# Maximum gap near the Fermi level and maximum atomic spin moment in a set of point defects in crystals that contain nitrogen

Calculations with HSE03 in VASP provide the maximum gap near the Fermi level and maximum atomic spin moment of 10 point defects in crystals that contain nitrogen, which are given in the table below. The calculations use structures that had previously been relaxed with r2SCAN.

| crystal | crystal structure | defect | max. gap near the Fermi level (eV) | max. spin moment of an atom (μB) |
|---|---|---|---|---|
| Sc2GaIn2N5 | Cm | C-doped, cell of 30 atoms | 1.60 | 0.28 |
| LiSi2N3 | Cmc2_1 | H interstitial, cell of 37 atoms | 3.63 | 0.06 |
| ScInN2 | Amm2 | Sc vacancy (site 2 of 3), cell of 23 atoms | 1.14 | 0.37 |
| Si3N4 | I-43d | Ga-doped, cell of 28 atoms | 4.85 | 0.08 |
| YN | P6_3/mmc | C-doped, cell of 48 atoms | 0.91 | 0.32 |
| CaLiN | Pnma | Ca vacancy, cell of 23 atoms | 0.88 | 0.49 |
| Hf3N4 | I-43d | N interstitial, cell of 29 atoms | 1.36 | 0.27 |
| Sc2InN3 | P-3m1 | In vacancy, cell of 47 atoms | 1.69 | 0.12 |
| AlIn2N3 | Cm | In vacancy (site 3 of 4), cell of 35 atoms | 0.45 | 0.50 |
| AlGaB4N6 | Pm | Si-doped, cell of 24 atoms | 1.38 | 0.07 |

The maximum atomic spin moment and the maximum gap near the Fermi level tend to move in opposite directions: where the maximum atomic spin moment is larger, the maximum gap near the Fermi level is usually smaller. An exception is the In vacancy in Sc2InN3. Its maximum atomic spin moment of 0.12 μB exceeds the 0.07 μB of Si-doped AlGaB4N6, but its maximum gap near the Fermi level, 1.69 eV, is larger than that of Si-doped AlGaB4N6, 1.38 eV. Ga-doped Si3N4 shows the largest maximum gap near the Fermi level in the table (4.85 eV), while the smallest belongs to the In vacancy in AlIn2N3 (0.45 eV).